This table gives maximum atomic spin moment and gap between filled and empty levels for 8 point defects in crystals that contain germanium. The values are not measured. They were calculated with optB88-vdW, using SIESTA. Before these calculations, the structures had been relaxed with PBEsol, which is a different method.

| crystal | crystal structure | defect | max. spin moment of an atom (μB) | gap between filled and empty levels (eV) |
|---|---|---|---|---|
| In2SiGeO7 | Cm | 25% Mg | 0.195 | 0.000 |
| Si3Ge3N8 | C2 | Ge vacancy (site 1 of 2), cell of 27 atoms | 0.584 | 0.000 |
| Si2Ge3Sn | Imm2 | Ta-doped, cell of 30 atoms | 0.738 | 0.058 |
| ScNbGe2O8 | I-4 | Ge vacancy (site 1 of 2), cell of 23 atoms | 0.683 | 0.094 |
| Rb2GeSe3 | C2/m | 5.56% I | 0.214 | 0.185 |
| Ge3N4 | P6_3/m | C-doped, cell of 28 atoms | 0.719 | 0.407 |
| Si2GeSnO8 | C2 | Fe-doped, cell of 48 atoms | 3.046 | 0.735 |
| GeO2 | P3_121 | 5.56% N | 0.776 | 1.147 |

The maximum atomic spin moment is largest for Fe-doped Si2GeSnO8, at 3.046 μB, and smallest for In2SiGeO7 with 25% Mg, at 0.195 μB. Crystals with a larger gap between filled and empty levels mostly have a larger maximum atomic spin moment as well. This is a tendency, not a strict rule. Rb2GeSe3 with 5.56% I and Ta-doped Si2Ge3Sn do not follow this tendency. Rb2GeSe3 with 5.56% I has the larger gap between filled and empty levels (0.185 eV against 0.058 eV), but its maximum atomic spin moment is smaller (0.214 μB against 0.738 μB).